### Calculated Poisson's ratio and mean nearest-neighbour distance of crystals that contain molybdenum

We calculate the Poisson's ratio and mean nearest-neighbour distance of 9 crystals that contain molybdenum. We use SevenNet-0 and run the calculations in SevenNet 0.13.0. The table below shows the results.

| crystal | structure | Poisson's ratio | mean nearest-neighbour distance (Å) |
|---|---|---|---|
| HfTi2MoO8 | C2/m | 0.324 | 1.9981 |
| MoAsP | Cm | 0.372 | 2.4438 |
| NbPt2Mo5 | P-4m2 | 0.401 | 2.5729 |
| TaMoN2 | Imm2 | 0.351 | 2.2221 |
| Re2WMo5 | P-4m2 | 0.386 | 2.5838 |
| Al2WMo5 | P-4m2 | 0.334 | 2.5588 |
| AlCu2Mo | F-43m | 0.447 | 2.5989 |
| Ti2Mo2CN | Imm2 | 0.297 | 2.0852 |
| WMo2N3 | P6_3/mmc | 0.341 | 2.1829 |

As a rule, a larger mean nearest-neighbour distance comes with a higher Poisson's ratio. The rule is a tendency, not a law. TaMoN2 has a mean nearest-neighbour distance of 2.2221 Å and a Poisson's ratio of 0.351. Al2WMo5 has a larger mean nearest-neighbour distance, 2.5588 Å. Its Poisson's ratio, 0.334, is nonetheless lower. This pair goes against the trend. The 3 crystals that contain nitrogen have a mean Poisson's ratio of 0.330. The others have a mean of 0.377.